The effective electron mass, density and band gap shown here for 16 crystals of space group C2/c were not measured but calculated, with r2SCAN as implemented in VASP. The column for the mean atomic mass was determined by the formula of each compound, not by the calculations.

| crystal | mean atomic mass (u) | electron mass (mₑ) | density (g/cm³) | band gap (eV) |
|---|---|---|---|---|
| YTaS4 | 66.35 | 0.50 | 5.1 | 0.843 |
| YIn2N3 | 60.09 | 0.16 | 7.5 | 1.333 |
| KSbS2 | 56.24 | 0.49 | 3.1 | 1.791 |
| CsAlS2 | 56.00 | 0.34 | 3.0 | 4.100 |
| SnO2 | 50.24 | 0.30 | 5.2 | 1.770 |
| YGa2N3 | 45.06 | 0.19 | 6.6 | 2.124 |
| NaSbO2 | 44.19 | 0.40 | 4.8 | 1.719 |
| CsLuC2O6 | 42.79 | 1.06 | 4.7 | 5.014 |
| TaPO5 | 41.70 | 0.87 | 5.5 | 4.140 |
| NaFeSn2O6 | 41.22 | 2.18 | 4.9 | 1.561 |
| CdSi2SnO6 | 38.33 | 1.67 | 5.0 | 3.412 |
| YAl2N3 | 30.82 | 0.43 | 4.7 | 2.060 |
| Al2Ge2O7 | 28.29 | 0.40 | 4.1 | 4.357 |
| Al4CdO7 | 27.69 | 0.42 | 3.8 | 3.771 |
| NaMgAlO3 | 20.38 | 0.37 | 3.0 | 3.377 |
| NaMgBO3 | 17.68 | 0.47 | 3.0 | 4.656 |

Of the crystals in the table, NaFeSn2O6 had the largest effective electron mass, at 2.18 mₑ, and YIn2N3 the smallest, at 0.16 mₑ. Ordering the crystals by mean atomic mass did not bring their effective electron mass into any evident pattern. Separating the 3 crystals that contain tin from the others gave a mean effective electron mass of 1.38 mₑ for the former and 0.47 mₑ for the latter. The mean atomic mass was almost equal for TaPO5 (41.70 u) and NaFeSn2O6 (41.22 u), whereas the effective electron mass was 0.87 mₑ for the former and 2.18 mₑ for the latter.

Whether all of these crystals could be prepared was not shown by the calculations, and several existed only in theory.